# Table of density of states near the Fermi level and Fermi velocity for crystals of two elements

For 9 crystals of two elements, the density of states near the Fermi level and Fermi velocity were calculated with WC, using SIESTA, and are given below. The crystal structures had been relaxed with PBE before these calculations. The mean atomic mass was taken from the formula and was not calculated.

```
crystal	structure	DOS within 0.2 eV of the Fermi level (states/eV per atom)	mean atomic mass (u)	mean Fermi velocity (×10⁵ m/s)
GeAs	I4mm	0.267	73.8	13.2
PdBi	NiAs type	0.485	157.7	8.6
InAs	rock salt	0.612	94.9	7.9
CrB	Cmcm	0.682	31.4	3.4
TaCu	R-3m	0.764	122.2	5.3
AlCo	R-3m	0.924	43.0	3.3
CuPt3	Pmmm	1.388	162.2	2.6
NiRu	R-3m	1.401	79.9	3.5
Pt2Rh	CdI2 type	1.920	164.4	3.5
```

The density of states near the Fermi level ranged from 0.267 states/eV per atom for GeAs to 1.920 states/eV per atom for Pt2Rh. In most cases, a higher density of states near the Fermi level went with a lower Fermi velocity. The tendency did not hold for Pt2Rh and AlCo. Pt2Rh had a density of states near the Fermi level of 1.920 states/eV per atom and a Fermi velocity of 3.5 ×10⁵ m/s, while AlCo had 0.924 states/eV per atom and 3.3 ×10⁵ m/s, so the higher density of states near the Fermi level came with the higher Fermi velocity.